The minimum direct gaps of 8 crystals that contain thallium were calculated with HSE06@PBE in GPAW, and the results are collected in the following table. We start from structures that had already been relaxed with r2SCAN. Unlike the other columns, the mean atomic mass needs no calculation of this kind, since it follows from the formula.

```
crystal    structure  mean atomic mass (u)  minimum direct gap (eV)
TlBS3         P2_1/c                    62                      2.8
Tl2CO3      P6_3/mcm                    78                      2.0
NbTlS3          Pnma                    79                      1.3
TaTlS3          Pnma                    96                      1.3
Ba2TlPCl2      P-6m2                    97                      1.3
Tl6Br5Cl        C2/m                   138                      2.5
LaTlTe2         R-3m                   150                      2.3
TlI             Cmcm                   166                      2.6
```

No clear connection between the minimum direct gap and the mean atomic mass can be read from these values.